This table gives net spin moments per atom for 10 crystals that contain gold. Calculations done in GPAW 26.7.0 at the PBEsol level. Mean atomic mass was taken from the chemical formula. No calculation involved.

| crystal | net moment per atom (μB) | mean atomic mass (u) |
|---|---|---|
| Mn2Al4CoAu (Pmmm) | 0.518 | 59 |
| Mn2AlAu (Pmmm) | 1.467 | 83 |
| LiMnBe3Au3 (R3) | 0.000 | 85 |
| Ni6AuHg (P-6m2) | 0.308 | 94 |
| Mn2GaAu (P4/mmm) | 0.000 | 94 |
| Co5AuSn6 (P-3m1) | 0.210 | 100 |
| MnBe3Au3Hg (R3) | 0.000 | 109 |
| In8Co2AgAu (P422) | 0.031 | 112 |
| CoAu (P4/mmm) | 0.885 | 128 |
| CoAu3 (Cu3Au type) | 0.424 | 162 |

Sorting by net spin moment per atom says little about mean atomic mass here.